# Calculated formation energy and band gap of crystals that contain chlorine

Calculated values of formation energy and band gap are given for 12 crystals that contain chlorine. All calculations were carried out in CP2K 2026.2 at the LDA level.

| crystal | structure | formation energy (eV/atom) | band gap (eV) |
|---|---|---|---|
| Sb2PCl | P3m1 | -0.1416 | 0.00 |
| Bi2PCl | P3m1 | -0.1785 | 0.00 |
| InCuAsCl | I2_12_12_1 | -0.2909 | 0.00 |
| CuCl | wurtzite | -0.5614 | 0.52 |
| ZnSeCl | P2_1/m | -0.7845 | 0.00 |
| In3Br2Cl | P-6m2 | -0.8415 | 0.67 |
| Mg2AsCl | R3m | -0.8584 | 0.00 |
| Tl3Br2Cl | P-6m2 | -1.0211 | 1.54 |
| Cs2AgSbCl6 | Fm-3m | -1.4962 | 0.87 |
| Ca2SbCl | P3m1 | -1.6081 | 1.20 |
| Cs2Al2Br3Cl3 | Fmm2 | -1.6884 | 1.18 |
| Ca3PCl3 | Pm-3m | -2.2146 | 1.58 |

The lowest formation energy was calculated for Ca3PCl3, -2.2146 eV/atom, whereas Sb2PCl reaches the highest formation energy in the set, -0.1416 eV/atom. When the crystals are compared in pairs, the one with the higher formation energy usually has the smaller band gap. Compare CuCl and Mg2AsCl: the formation energy is higher for CuCl (-0.5614 eV/atom against -0.8584 eV/atom), whereas the band gap of CuCl is larger (0.52 eV against 0.00 eV). This does not follow the tendency. A further exception is found for Tl3Br2Cl and Cs2Al2Br3Cl3: Tl3Br2Cl has the higher formation energy (-1.0211 eV/atom against -1.6884 eV/atom), yet its band gap is larger than that of Cs2Al2Br3Cl3 (1.54 eV against 1.18 eV).